This table summarises the band gap and electron affinity of 6 sheets that contain zirconium. Each value comes from an r2SCAN calculation run in VASP 6.6.1. All structures were first relaxed with PBE+D3(BJ) and then used unchanged in the calculations.

```
crystal                            form  band gap (eV)  electron affinity (eV)
ZrP2H2O6                   single layer          4.904                     2.0
ZrHf2Se3S3                 single layer          0.965                     5.1
ZrHf2S6                    single layer          1.486                     5.2
ZrSe2                          5 layers          0.502                     5.3
ZrS2        parallel, S over a deeper S          1.322                     5.4
ZrSnS4                         3 layers          0.432                     6.4
```

On the whole, the electron affinity tends to fall as the band gap rises. Compare ZrHf2S6 with ZrHf2Se3S3: the former has the larger band gap, at 1.486 eV against 0.965 eV, but its electron affinity of 5.2 eV is larger than the 5.1 eV of ZrHf2Se3S3. In terms of band gap, the extremes are ZrP2H2O6 (4.904 eV) and ZrSnS4 (0.432 eV).